# The lattice parameter c, elastic constant C11 and maximum zone-centre phonon frequency without LO shift of crystals of space group I-42d that contain tellurium

The table below lists the lattice parameter c, elastic constant C11 and maximum zone-centre phonon frequency without LO shift of 8 crystals of space group I-42d that contain tellurium, all calculated with PET-OMat-S in UPET.

| crystal | c (Å) | C11 (GPa) | max. phonon at Γ, no LO shift (cm⁻¹) |
|---|---|---|---|
| AlCuTe2 | 12.066 | 67.40 | 308.37 |
| Ga2SnTe | 12.741 | 52.05 | 221.42 |
| LiInTe2 | 12.742 | 28.24 | 293.04 |
| In2GeTe | 13.084 | 49.57 | 225.16 |
| Sc2GeTe | 13.106 | 44.86 | 255.35 |
| MgHgTe2 | 13.250 | 43.44 | 243.00 |
| Tl2GeTe | 13.498 | 38.49 | 190.62 |
| Lu2GeTe | 13.528 | 39.16 | 195.99 |

As a rule of thumb, the lattice parameter c runs against the maximum zone-centre phonon frequency without LO shift here. A crystal whose maximum zone-centre phonon frequency without LO shift is higher mostly has a lattice parameter c that is smaller. The tendency does not hold everywhere. Compared with Ga2SnTe, Sc2GeTe has a higher maximum zone-centre phonon frequency without LO shift (255.35 cm⁻¹ against 221.42 cm⁻¹) but a larger lattice parameter c (13.106 Å against 12.741 Å). No crystal here exceeds AlCuTe2 in maximum zone-centre phonon frequency without LO shift, which reaches 308.37 cm⁻¹, and none falls below Tl2GeTe, at 190.62 cm⁻¹. On average, the maximum zone-centre phonon frequency without LO shift is 216.78 cm⁻¹ for the 4 crystals that contain germanium and 266.46 cm⁻¹ for the remaining ones.